## Density of states near the Fermi level and density of crystals that contain titanium

This table gathers calculated density of states near the Fermi level and density for 16 crystals that contain titanium. The calculations were done in VASP with r2SCAN. Note for the mean atomic mass: it comes from the formula alone, not from the calculations.

```
crystal     structure  DOS within 0.2 eV of the Fermi level (states/eV per atom)  mean atomic mass (u)  density (g/cm³)
TiBO3            R-3c                                                       0.61                  21.3             3.78
Ti3CN2         I4/mmm                                                       0.34                  30.6             5.22
Ti4CrN5          I4/m                                                       0.44                  31.3             5.52
TiSi            I-4m2                                                       0.35                  38.0             3.96
TiAl6Mo          Cmmm                                                       0.22                  38.2             4.20
Ti3Nb2C2N3       Imm2                                                       0.40                  39.5             6.39
TiMoSiC           R3m                                                       0.73                  46.0             5.85
TiTaO4          I-4m2                                                       0.38                  48.8             6.46
ZrTiSi3Ge          C2                                                       0.34                  49.3             5.19
TiPtSi4          Amm2                                                       0.47                  59.2             6.91
HfTi3Si3Ge         Pm                                                       0.27                  59.9             6.36
TiGe        NiAs type                                                       0.38                  60.2             5.58
TiTaCN            R3m                                                       0.33                  63.7            10.13
TiTaSi2        P4/mmm                                                       0.54                  71.2             7.08
TiRu             Imma                                                       0.72                  74.5             8.45
TiMo7            C2/m                                                       0.47                  89.9             9.54
```

Of the crystals in the table, TiMoSiC has the highest density of states near the Fermi level, at 0.73 states/eV per atom, and TiAl6Mo has the lowest density of states near the Fermi level, at 0.22 states/eV per atom. We see no clear link between the density of states near the Fermi level and the density among these crystals. TiMoSiC and TiRu have nearly the same density of states near the Fermi level (0.73 states/eV per atom and 0.72 states/eV per atom) but clearly different densities: 5.85 g/cm³ and 8.45 g/cm³.